**Computed work function and density of states near the Fermi level for a set of films with (010) faces**

Calculated work function and density of states near the Fermi level are given below for 17 films with (010) faces. All values were obtained with r2SCAN+SOC using the unnamed plane-wave code. Structural relaxation was carried out separately, with PBE, before these values were calculated.

| crystal | crystal structure | film | work function (eV) | DOS within 0.2 eV of the Fermi level (states/eV per atom) |
|---|---|---|---|---|
| W5Mo(010) | Cmmm | 9.0 Å | 4.863 | 0.6 |
| NiPtSi2(010) | Pmc2_1 | 5.9 Å | 4.798 | 0.6 |
| Pt2W10Si15Ge3(010) | – | 12 Å, Pt at the surface | 4.794 | 0.4 |
| NiPtGe2(010) | – | 11 Å, Ge at the surface | 4.793 | 0.4 |
| TaWMo2(010) | Cmm2 | 9.1 Å | 4.716 | 0.7 |
| Pt2SiGe(010) | Pmc2_1 | 18.3 Å | 4.708 | 0.4 |
| VW2N3(010) | Amm2 | 5.7 Å | 4.572 | 0.6 |
| VNiPt(010) | Imm2 | 5.5 Å | 4.534 | 1.6 |
| Ru2SbP(010) | Pmn2_1 | 19.4 Å | 4.476 | 0.6 |
| TiAl4W(010) | Amm2 | 9.6 Å | 4.354 | 0.6 |
| WMoSi2Ge2(010) | Amm2 | 9.3 Å | 4.330 | 0.5 |
| W2Si3Ge(010) | – | 12 Å, Ge at the surface | 4.328 | 0.5 |
| TiTaAl4(010) | Amm2 | 5.9 Å | 4.324 | 0.6 |
| SiGe2Pb(010) | Pmn2_1 | 8.5 Å | 4.070 | 0.3 |
| AlWMo2N4(010) | Cm | 7.7 Å | 4.039 | 0.3 |
| Ti3WCN(010) | Imm2 | 6.4 Å | 3.618 | 0.5 |
| ZrWSi2(010) | Pmc2_1 | 10.0 Å | 3.462 | 0.6 |

W5Mo(010) has the largest work function in the table, at 4.863 eV, while ZrWSi2(010) has the smallest, at 3.462 eV. Knowing the density of states near the Fermi level of a crystal in this set gives little indication of its work function. Crystals that contain platinum, of which there are 5, have a mean work function of 4.725 eV. The rest average 4.263 eV.